For 13 single layers, the electron affinity and ionisation energy listed here were obtained from calculations with HSE03, carried out in VASP 6.6.1. The crystal structures had previously been relaxed with r2SCAN, and these calculations were made on the relaxed structures.

```
crystal    electron affinity (eV)  ionisation energy (eV)
ZrSn2S6                      5.52                    7.17
Sn3Se2S4                     5.08                    6.96
SnSeS                        5.07                    6.62
ZrSn2Se5S                    5.51                    6.43
ZrSeS                        5.01                    6.39
HfSnSe2S2                    6.12                    6.39
GeSeS                        5.58                    6.18
Hf2Se3S                      4.88                    6.12
InTe                         3.78                    5.73
GaIn5Te6                     3.78                    5.72
GaInTe2                      3.67                    5.68
Ga2InTe3                     3.62                    5.64
GaTe                         3.59                    5.62
```

As a rule, the ionisation energy and the electron affinity rise together in this table, although individual crystals may depart from this. Compare SnSeS and GeSeS: the ionisation energy is higher for SnSeS (6.62 eV against 6.18 eV), whereas the electron affinity of SnSeS is smaller (5.07 eV against 5.58 eV). This does not follow the tendency. The electron affinity ranges from 3.59 eV for GaTe to 6.12 eV for HfSnSe2S2.